The minimum optical phonon frequency and Grüneisen parameter of 9 crystals of space group F-43m that contain palladium were computed with UPET 0.3.1, using PET-OMAD-S, and are shown in the following table.

| crystal | min. optical phonon at Γ (cm⁻¹) | Grüneisen parameter at 300 K |
|---|---|---|
| LiMgCdPd | 135 | 1.77 |
| Li2PdSb | 135 | 1.73 |
| Li2InPd | 143 | 1.55 |
| Li2AlPd | 205 | 1.47 |
| Li2GaPd | 158 | 1.56 |
| Be5Pd | 272 | 1.59 |
| MgAgPdSn | 82 | 2.77 |
| MgCuPdSn | 89 | 2.99 |
| LiMgPdSn | 129 | 1.85 |

No crystal in the table exceeds the minimum optical phonon frequency of Be5Pd, which is 272 cm⁻¹, and none falls below that of MgAgPdSn, which is 82 cm⁻¹. In most cases, the crystals with a higher minimum optical phonon frequency are those with a smaller Grüneisen parameter. The tendency does not hold for Be5Pd and Li2InPd. With 272 cm⁻¹ against 143 cm⁻¹, Be5Pd has the higher minimum optical phonon frequency, but with 1.59 against 1.55, its Grüneisen parameter is larger. If we separate the 3 crystals that contain tin from the rest, their mean minimum optical phonon frequency is 100 cm⁻¹, against 175 cm⁻¹ for the rest.